# Calculated surface energy and mean nearest-neighbour distance for films with (001) faces

This table lists the surface energy and mean nearest-neighbour distance of 12 films with (001) faces, calculated with PET-OMat-S in UPET 0.3.1.

```
crystal       crystal structure    film  surface energy (J/m²)  mean nearest-neighbour distance (Å)
FeCo(001)                  P2/c   3.4 Å                    2.5                                2.287
GeTe(001)                P4/nmm  17.7 Å                    0.1                                2.818
HfVN2(001)                 Pmmn  10.2 Å                    1.7                                2.122
AlMoB(001)                 Cmcm   7.7 Å                    2.7                                2.141
Co2Cu(001)                 P2/m  18.5 Å                    1.7                                2.444
CoMoSi(001)                Pnma  10.4 Å                    2.9                                2.354
Sr2FeO4(001)             I4/mmm   6.2 Å                    0.5                                2.141
Zr2N(001)                rutile   4.9 Å                    2.0                                2.111
SnSb(001)             rock salt  12.4 Å                    0.2                                2.968
ZnSb(001)                  Pbca  12.1 Å                    0.2                                2.640
Al5Ni(001)                 P2/m   6.6 Å                    0.8                                2.651
Al9Ir2(001)              P2_1/c  13.1 Å                    1.6                                2.513
```

Within the table, the surface energy is highest for CoMoSi(001), at 2.9 J/m², and lowest for GeTe(001), at 0.1 J/m². Across the table, the mean nearest-neighbour distance mostly falls as the surface energy rises, though not in every case. The tendency does not hold for CoMoSi(001) and HfVN2(001). Although the surface energy of CoMoSi(001) is higher (2.9 J/m² compared with 1.7 J/m²), its mean nearest-neighbour distance, 2.354 Å, is larger than that of HfVN2(001), 2.122 Å. Separating the 3 crystals that contain cobalt from the others gives mean values of the surface energy of 2.4 J/m² and 1.1 J/m², respectively.